The table lists the electronic permittivity, band gap and maximum zone-centre phonon frequency without LO shift of 7 crystals that contain magnesium, calculated with r2SCAN in the unnamed code. It cannot be concluded from these calculations that all of the crystals can be made. Some have not been realized outside computation.

```
crystal	structure	electronic relative permittivity	band gap (eV)	max. phonon at Γ, no LO shift (cm⁻¹)
La2MgGeO6	R-3	4.38	4.88	725
Mg2SiGeO6	C2/m	3.41	4.57	792
MgSe	P4_2/mnm	4.07	3.29	316
MgTe	P4_2/mnm	4.75	3.09	277
NaMg2AlTe4	I-42m	5.01	2.87	309
MgCdSe2	P3m1	5.16	1.91	275
Mg2AlAuTe4	I-42m	7.00	1.66	306
```

The band gap tends to decrease as the electronic permittivity increases: crystals whose electronic permittivity is higher mostly have a smaller band gap. Although the electronic permittivity of La2MgGeO6 (4.38) is higher than that of Mg2SiGeO6 (3.41), the band gap of La2MgGeO6 (4.88 eV) is larger than that of Mg2SiGeO6 (4.57 eV). Of the crystals in the table, La2MgGeO6 has the largest band gap (4.88 eV) and Mg2AlAuTe4 the smallest band gap (1.66 eV).